We calculated the band gap, effective hole mass, volume per atom and formation energy of 11 crystals of space group C2 with r2SCAN, using VASP, and the results are collected in the table.

```
crystal       band gap (eV)  hole mass (mₑ)  volume per atom (Å³)  formation energy (eV/atom)
Y2TaNbO8              4.135            1.82                 12.30                      -3.561
Y3Sc3Ta2O14           3.998            1.78                 12.52                      -3.673
BaCa3Pd2O6            0.782            1.75                 14.41                      -2.288
Zr3Ge3N8              1.997            1.05                 12.78                      -0.872
ScGa2In3N6            1.362            0.62                 11.46                      -0.347
AlGaCu2Se2S2          1.346            0.52                 20.03                      -0.752
AlGa3In6P10           1.425            0.22                 23.53                      -0.428
Si11Sn                0.697            0.21                 21.13                       0.046
In2Ag2Te3S            0.575            0.18                 31.40                      -0.412
Al2Ga3Sb5             1.001            0.12                 29.16                      -0.239
Ga2In3As5             0.348            0.08                 26.04                      -0.410
```

As a rule, though not a strict one, the crystals with a larger effective hole mass are those with a smaller volume per atom. Y3Sc3Ta2O14 does not fit this tendency: its effective hole mass is larger than that of ScGa2In3N6 (1.78 mₑ against 0.62 mₑ), yet its volume per atom is larger (12.52 Å³ against 11.46 Å³). Likewise, when we compare In2Ag2Te3S with Ga2In3As5, In2Ag2Te3S has the larger effective hole mass of the two, at 0.18 mₑ versus 0.08 mₑ, whereas its volume per atom, 31.40 Å³, is larger than that of Ga2In3As5, which is 26.04 Å³. Grouping by whether they contain oxygen, we find a mean volume per atom of 13.08 Å³ for the 3 that do and 21.94 Å³ for those that do not.